Listed below are the density of states near the Fermi level and work function of 12 films that contain nickel. The numbers come from calculations with vdW-DF-C09 as the method and SIESTA as the code. All calculations start from structures that were relaxed earlier with PBE.

```
crystal          crystal structure                     film  DOS within 0.2 eV of the Fermi level (states/eV per atom)  work function (eV)
Al3Ni2(0001)                 P-3m1                    9.8 Å                                                       0.24                 4.0
NiSi(001)                     Pnma                   11.2 Å                                                       0.38                 4.4
CoNiSi2(100)                Pmn2_1                    6.3 Å                                                       0.52                 4.6
MnNi2Si(110)                     –   8 Å, Mn at the surface                                                       0.60                 4.6
CoNiAs2(11-20)               P-3m1                    7.2 Å                                                       0.63                 4.9
NiIrSi2(100)                Pmn2_1                    3.5 Å                                                       0.71                 4.6
GaNi2Bi(100)                Pmn2_1                    6.1 Å                                                       0.73                 4.3
MnFeNi4Si2(110)                  –   8 Å, Fe at the surface                                                       0.85                 4.7
FeNi3(111)              Cu3Au type                    8.2 Å                                                       0.87                 5.0
FeNi(11-20)                WC type                    5.0 Å                                                       1.06                 4.1
Fe2Co2Ni(001)                 C2/m                   16.4 Å                                                       1.07                 4.0
Co5Ni2(0001)                     –  14 Å, Ni at the surface                                                       1.11                 4.8
```

The work function and the density of states near the Fermi level show no clear relation in this table.